Lattice parameter a and width of the top valence band of crystals with the zinc-blende structure

The lattice parameter a and width of the top valence band reported here for 11 crystals with the zinc-blende structure are calculated values. I obtained them with r2SCAN, as implemented in the unnamed plane-wave code, and list them in the table.

| crystal | a (Å) | top valence band width (eV) |
|---|---|---|
| BAs | 4.78 | 5.4 |
| BeS | 4.87 | 3.4 |
| GaAs | 5.67 | 3.4 |
| PbTe | 7.28 | 2.0 |
| BP | 4.54 | 5.7 |
| GaP | 5.45 | 3.5 |
| GaSb | 6.13 | 3.2 |
| AlSb | 6.18 | 2.8 |
| SiC | 4.36 | 4.8 |
| CdS | 5.88 | 2.2 |
| YP | 6.29 | 0.8 |

On the whole, the width of the top valence band falls as the lattice parameter a rises: where the lattice parameter a is larger, the width of the top valence band is mostly smaller. This does not hold for BAs and SiC. Although BAs has the larger lattice parameter a (4.78 Å against 4.36 Å), its width of the top valence band (5.4 eV) is larger than that of SiC (4.8 eV). The calculated lattice parameter a is smallest for SiC, with 4.36 Å, and largest for PbTe, with 7.28 Å. The series GaP 5.45 Å, GaAs 5.67 Å, GaSb 6.13 Å differs only in one element, taken down a group, and the lattice parameter a rises monotonically along it.